Density, volume per atom and formation energy for a set of crystals that contain phosphorus

For 16 crystals that contain phosphorus, we calculated the density, volume per atom and formation energy with LDA in Quantum ESPRESSO, and the results are collected in the table below. Only the mean atomic mass is derived from the formula, not from the calculations.

```
crystal         structure  mean atomic mass (u)  density (g/cm³)  volume per atom (Å³)  formation energy (eV/atom)
Mn2P2O7              C2/m                  25.8             3.90                 10.97                       −2.19
Al4InPN6             P3m1                  28.1             4.20                 11.13                       −0.99
V6PN2               P-31m                  40.5             5.93                 11.34                       −0.91
Al2PN               P-3m1                  24.7             3.60                 11.41                       −0.49
Al3B3P2N4              Cm                  19.3             2.72                 11.76                       −0.65
ReMoP2              P-3m1                  86.0            10.35                 13.81                       −0.44
B3SbAsP              Imm2                  43.3             5.17                 13.92                        0.06
TaP             rock salt                 106.0            11.39                 15.45                       −0.51
Mg2Cu2AsP           P-6m2                  46.9             5.01                 15.55                       −0.35
GaP               WC type                  50.3             5.02                 16.66                        0.08
AlGa2P3                Cm                  43.2             3.64                 19.74                       −0.47
Al2Ga3P5               Cm                  41.8             3.51                 19.77                       −0.48
Sc2Al6Ga3InP12         P1                  39.5             3.11                 21.07                       −0.53
Al6Sb2As3P           Pmm2                  55.1             3.84                 23.82                       −0.35
SnP                 P-3m1                  74.8             5.15                 24.12                        0.00
In2SbP               P3m1                  95.6             5.50                 28.86                       −0.08
```

Among the crystals listed, the largest volume per atom is found for In2SbP, at 28.86 Å³, while Mn2P2O7 has the smallest, at 10.97 Å³. A larger volume per atom is, for most entries, accompanied by a higher formation energy. Exceptions do occur. Sc2Al6Ga3InP12 has a larger volume per atom than B3SbAsP (21.07 Å³ against 13.92 Å³), yet its formation energy is lower (−0.53 eV/atom against 0.06 eV/atom). For Mn2P2O7 and Al4InPN6, the volume per atom is nearly identical (10.97 Å³, 11.13 Å³), while the formation energy differs clearly (−2.19 eV/atom, −0.99 eV/atom). For the 4 entries that contain nitrogen, the mean volume per atom is 11.41 Å³, against 18.64 Å³ for the others.

Not all of these crystals are necessarily accessible, since calculations of this kind do not address whether they can be made, and some exist only on paper.